For 7 crystals of space group C2/m that contain sulfur, density, lattice parameter c and mean nearest-neighbour distance were calculated with CHGNet 0.3.0+D3(BJ) in the chgnet package and are tabulated below. The mean atomic mass requires no calculation beyond the formula.

```json
[
  {"crystal": "W2SeS3", "density (g/cm³)": 8.24, "c (Å)": 5.51, "mean nearest-neighbour distance (Å)": 2.4288, "mean atomic mass (u)": 90.47},
  {"crystal": "ZrPtSe2S2", "density (g/cm³)": 6.91, "c (Å)": 6.05, "mean nearest-neighbour distance (Å)": 2.4769, "mean atomic mass (u)": 84.73},
  {"crystal": "ZrHf3S8", "density (g/cm³)": 5.53, "c (Å)": 6.23, "mean nearest-neighbour distance (Å)": 2.5361, "mean atomic mass (u)": 73.60},
  {"crystal": "SnSeS", "density (g/cm³)": 5.41, "c (Å)": 6.55, "mean nearest-neighbour distance (Å)": 2.6313, "mean atomic mass (u)": 76.58},
  {"crystal": "Zr2PtSnS8", "density (g/cm³)": 5.01, "c (Å)": 8.28, "mean nearest-neighbour distance (Å)": 2.4787, "mean atomic mass (u)": 62.73},
  {"crystal": "ZrHfS4", "density (g/cm³)": 4.93, "c (Å)": 6.24, "mean nearest-neighbour distance (Å)": 2.5395, "mean atomic mass (u)": 66.33},
  {"crystal": "Al2S3", "density (g/cm³)": 2.73, "c (Å)": 6.81, "mean nearest-neighbour distance (Å)": 2.2732, "mean atomic mass (u)": 30.03}
]
```

- Extremes of lattice parameter c: Zr2PtSnS8 at 8.28 Å and W2SeS3 at 5.51 Å.
- Where the lattice parameter c is larger, the mean atomic mass is usually lower.
- SnSeS and ZrHf3S8 run against this trend. The lattice parameter c of SnSeS is larger (6.55 Å against 6.23 Å), but its mean atomic mass is higher (76.58 u against 73.60 u).
- Averaged over the 3 crystals that contain selenium, the lattice parameter c is 6.04 Å. The remaining crystals average 6.89 Å.